The table lists Young's modulus and bulk modulus for 10 crystals that contain silver, all calculated with MACE-MPA-0 in MACE 0.3.16.

| crystal | structure | Young's modulus (GPa) | bulk modulus (GPa) |
|---|---|---|---|
| TiAgRhRu | F-43m | 86 | 163.4 |
| Al9AgIrRu | P4mm | 73 | 127.7 |
| CoAgAu2 | Pmm2 | 79 | 125.0 |
| AgPd | P4/mmm | 99 | 105.8 |
| Zn8Ag7Au | Pm-3m | 54 | 90.4 |
| In2NiCuAg4 | Pmm2 | 62 | 89.0 |
| ScZrAg5Hg | Amm2 | 79 | 78.4 |
| InCd2AgSe4 | Cm | 32 | 38.6 |
| In3Ag5O4 | C2/m | 18 | 32.5 |
| TlAgTe | P-6m2 | 24 | 28.4 |

Where the Young's modulus was higher, the bulk modulus was mostly higher too. The comparison of AgPd with Al9AgIrRu ran the other way. With 99 GPa against 73 GPa, AgPd had the higher Young's modulus, yet its bulk modulus of 105.8 GPa was lower than the 127.7 GPa of Al9AgIrRu. A mean Young's modulus of 37 GPa was found for the 3 crystals that contain indium, and of 71 GPa for the others.